### Calculated maximum gap near the Fermi level and maximum atomic spin moment of point defects in crystals that contain silicon

The table below lists the maximum gap near the Fermi level and maximum atomic spin moment of 7 point defects in crystals that contain silicon, calculated with r2SCAN+D3(BJ) in the unnamed plane-wave code. All structures were first relaxed with PBEsol and then used as they were.

| crystal | crystal structure | defect | max. gap near the Fermi level (eV) | max. spin moment of an atom (μB) |
|---|---|---|---|---|
| SiGeSn2O8 | P2 | Al-doped, cell of 48 atoms | 2.839 | 0.10 |
| Mg2HfSiO6 | R3 | Sb-doped, cell of 40 atoms | 2.533 | 0.15 |
| SiGeO4 | C222_1 | Sb-doped, cell of 24 atoms | 2.192 | 0.23 |
| ThHfSi2O8 | I-4m2 | F-doped, cell of 36 atoms | 4.463 | 0.23 |
| Si2N2O | Cmc2_1 | Si vacancy, cell of 29 atoms | 3.940 | 0.61 |
| SiGe3Sn2N8 | Cm | Sn vacancy (4-fold site), cell of 27 atoms | 0.398 | 0.64 |
| Y2SiGeO7 | Cm | Si vacancy, cell of 54 atoms | 2.926 | 1.09 |

Of all entries, the Si vacancy in Y2SiGeO7 has the largest maximum atomic spin moment (1.09 μB), while Al-doped SiGeSn2O8 has the smallest (0.10 μB). Sorting by the maximum gap near the Fermi level does not put the maximum atomic spin moment in any recognisable order here.